# Comparing minimum direct gaps across crystals that contain lead

We calculated minimum direct gaps for 10 crystals that contain lead. The method was HSE06 and the program was the unnamed code. The results are collected in the table below. The crystal structures were relaxed beforehand with PBE, a different method from the one used for these values. The mean atomic mass follows from the formula alone. No calculation of the crystal is needed for it.

```
crystal                    mean atomic mass (u)  minimum direct gap (eV)
ZrTiPb2O6 (I4mm)                           64.9                     3.98
SnPbO3 (cubic perovskite)                  74.8                     3.80
SrTi2PbO6 (P4mm)                           48.7                     3.96
Pb2SO5 (C2/m)                              65.8                     4.48
TaAlPb2O6 (Amm2)                           71.8                     2.71
Sr2HfPbO6 (P4/mmm)                         65.7                     2.32
Sr2TiPbO6 (P4/mmm)                         52.6                     2.00
HfPbO3 (cubic perovskite)                  86.7                     3.49
SrPbBi4O8 (Amm2)                           89.9                     2.25
PbSbClO2 (Cmcm)                            79.3                     2.86
```

For the minimum direct gap, the two ends of the range are Pb2SO5 and Sr2TiPbO6. Pb2SO5 sits at the top with 4.48 eV, and Sr2TiPbO6 sits at the bottom with 2.00 eV. Put the minimum direct gap column next to the mean atomic mass column and no pattern appears. In this set there is no clear link between them. For the minimum direct gap, a mean of 2.63 eV holds for the 4 crystals that contain strontium, and a mean of 3.55 eV for the others.